### Crystals that contain gold, calculated minimum optical phonon frequency and Young's modulus

This table holds calculated values of the minimum optical phonon frequency and Young's modulus for 10 crystals that contain gold. All calculations used SevenNet-0 and were run in SevenNet.

```
crystal,structure,min. optical phonon at Γ (cm⁻¹),Young's modulus (GPa)
AlGaAu,half-Heusler,137.1,29
MgCoAu,Amm2,72.9,68
ScAuTe2,R-3m,45.1,32
Ag2Au2TeSe,Amm2,27.3,17
NiAuSn8,C222,27.1,27
Au4Ru,R-3m,20.0,67
Au5PdSn6,P-3m1,19.1,25
AuPdSn8,C222,18.8,22
AlAuSe2,P6_3/mmc,17.8,49
Gd2GaAu2As,P-6m2,-41.8,54
```

The minimum optical phonon frequency ranges from −41.8 cm⁻¹ for Gd2GaAu2As to 137.1 cm⁻¹ for AlGaAu. Sorting by the Young's modulus does not put the minimum optical phonon frequency in any recognisable order here. By convention, the table lists imaginary phonon frequencies as negative numbers. If any appear, the structure in its present form is not stable.